Fermi velocity and density of states near the Fermi level in a set of crystals of space group R-3m

This table collects TM results for the Fermi velocity and density of states near the Fermi level of 8 crystals of space group R-3m. I performed the calculations with VASP 6.6.1. I list the mean atomic mass for reference. It follows from the chemical formula rather than from the calculations.

```
crystal  mean Fermi velocity (×10⁵ m/s)  mean atomic mass (u)  DOS within 0.2 eV of the Fermi level (states/eV per atom)
Sc2AsTe                            4.95                  73.1                                                      0.444
CuPdO2                             2.88                  50.5                                                      0.824
Cu                                10.13                  63.5                                                      0.301
Sc2AsO                             4.36                  45.2                                                      0.430
Sc2AsSe                            5.78                  61.0                                                      0.405
MnFe                               3.82                  55.4                                                      1.142
NiPdO2                             2.97                  49.3                                                      0.629
Sc2AsS                             6.34                  49.2                                                      0.368
```

As a rule, though not without exceptions, the crystals with a higher Fermi velocity are those whose density of states near the Fermi level is lower. An exception: Sc2AsTe has a higher Fermi velocity than Sc2AsO (4.95 ×10⁵ m/s against 4.36 ×10⁵ m/s), yet its density of states near the Fermi level of 0.444 states/eV per atom is higher than the 0.430 states/eV per atom of Sc2AsO. The 4 crystals that contain scandium have a mean density of states near the Fermi level of 0.412 states/eV per atom, against 0.724 states/eV per atom for the rest.